I calculated the minimum direct gaps of 11 crystals that contain tantalum with G0W0@PBE. The program used was VASP 6.6.1. The results are collected in the table. The crystal structures had been relaxed with LDA before these calculations. The mean atomic mass follows from the formula alone. No calculation was needed for it.

```
crystal           structure  minimum direct gap (eV)  mean atomic mass (u)
Na2TaNbO6                R3                      4.2                  41.6
TaVO5                    Pm                      2.6                  44.6
K2TaNbO6              Fm-3m                      3.0                  44.8
TaAlO4                P-4m2                      4.6                  45.3
NaTaO3     cubic perovskite                      4.4                  50.4
TaSbO5                   Pm                      4.1                  54.7
YTaO4                 I-4m2                      4.7                  55.6
Ba2ScTaO6            P4/mmm                      2.6                  59.7
Ta2O5                  Cmmm                      4.1                  63.1
LaTaO4                P-4m2                      3.6                  64.0
ScTaPb2O6            P4/mmm                      2.9                  73.6
```

The mean atomic mass does not show a clear connection to the minimum direct gap here. The mean atomic mass of K2TaNbO6 (44.8 u) is almost equal to that of TaAlO4 (45.3 u). Yet the minimum direct gap differs clearly, with 3.0 eV for K2TaNbO6 and 4.6 eV for TaAlO4.